Calculated electron affinity, ionisation energy and band gap of single layers

The table lists 10 single layers with their electron affinity, ionisation energy and band gap. All values were calculated with PBEsol in PySCF 2.15.1. Before these calculations, all structures were relaxed with PBE.

<table>
<tr><th>crystal</th><th>electron affinity (eV)</th><th>ionisation energy (eV)</th><th>band gap (eV)</th></tr>
<tr><td>Pb3Br4Cl2</td><td>4.5</td><td>7.3</td><td>2.8</td></tr>
<tr><td>MoSe2</td><td>3.9</td><td>5.4</td><td>1.5</td></tr>
<tr><td>MoS2</td><td>4.3</td><td>6.0</td><td>1.7</td></tr>
<tr><td>WMoTe4</td><td>3.0</td><td>4.0</td><td>1.1</td></tr>
<tr><td>HgSnCl4</td><td>5.0</td><td>6.9</td><td>1.9</td></tr>
<tr><td>BiSbTeSe2</td><td>5.2</td><td>5.9</td><td>0.7</td></tr>
<tr><td>WTe2</td><td>2.9</td><td>4.0</td><td>1.0</td></tr>
<tr><td>AlBN2</td><td>1.5</td><td>5.4</td><td>3.9</td></tr>
<tr><td>Mo3Se4S2</td><td>4.0</td><td>5.5</td><td>1.5</td></tr>
<tr><td>MoTe2</td><td>3.0</td><td>4.1</td><td>1.1</td></tr>
</table>

As a rule, a larger electron affinity comes with a higher ionisation energy. The trend is clear but not strict. Against the trend, the ionisation energy of WMoTe4 is lower than that of AlBN2, at 4.0 eV against 5.4 eV. This holds although the electron affinity of WMoTe4 is larger, at 3.0 eV against 1.5 eV. A mean ionisation energy of 4.5 eV holds for the 4 crystals that contain tellurium. The remaining crystals give a mean of 6.1 eV.